Calculations with PBE+U in VASP were carried out for 6 crystals that contain rubidium. The table lists the resulting formation energy and net spin moment per atom.

```
crystal      structure  formation energy (eV/atom)  net moment per atom (μB)
RbCoCu2O3         Pnma                       -1.07                     0.571
RbCrTl2O3         Pnma                       -1.31                     0.425
RbTiV2O7          P2/c                       -2.64                     0.091
Rb2K4V2O7           Pc                       -2.11                     0.000
RbNa2Ni2F7      I4/mmm                       -2.66                     0.000
Rb2Mn2Ge2O7      P-31m                       -2.07                     0.000
```

A higher formation energy mostly went together with a larger net spin moment per atom. Rb2Mn2Ge2O7 and RbTiV2O7 went against this trend. Rb2Mn2Ge2O7 had the higher formation energy of the two (-2.07 eV/atom against -2.64 eV/atom), yet its net spin moment per atom was smaller: 0.000 μB against 0.091 μB.